The table lists the volume per atom and density of 7 crystals of space group Amm2, calculated with PET-OMat-S in UPET. Values of the mean atomic mass were taken from the formula of each crystal rather than from the calculations.

```
crystal,volume per atom (Å³),mean atomic mass (u),density (g/cm³)
ZrMnNi2,14.7,65.9,7.5
TiAl4Mo,15.5,42.0,4.5
TiTaNb2Co4,14.0,81.3,9.7
Pd3Pt3Si2Ge,15.1,114.8,12.6
MgCd3O4,16.5,53.2,5.4
Si5Sn3,25.7,62.1,4.0
Ta2SiS,16.7,105.5,10.5
```

- Crystals with a higher density mostly showed a higher mean atomic mass as well.
- The comparison of TiAl4Mo with Si5Sn3 ran counter to this: a density of 4.5 g/cm³ against 4.0 g/cm³ came with a mean atomic mass of 42.0 u against 62.1 u, so the mean atomic mass of TiAl4Mo was lower.
- Although its atoms were heavier, Si5Sn3 was the less dense of the two, because they took up more room (25.7 Å³ per atom against 15.5 Å³ for TiAl4Mo). Since density is the mean atomic mass divided by the volume per atom, this accounted for the difference.
- Of the crystals listed, Pd3Pt3Si2Ge had the highest density (12.6 g/cm³) and Si5Sn3 the lowest (4.0 g/cm³).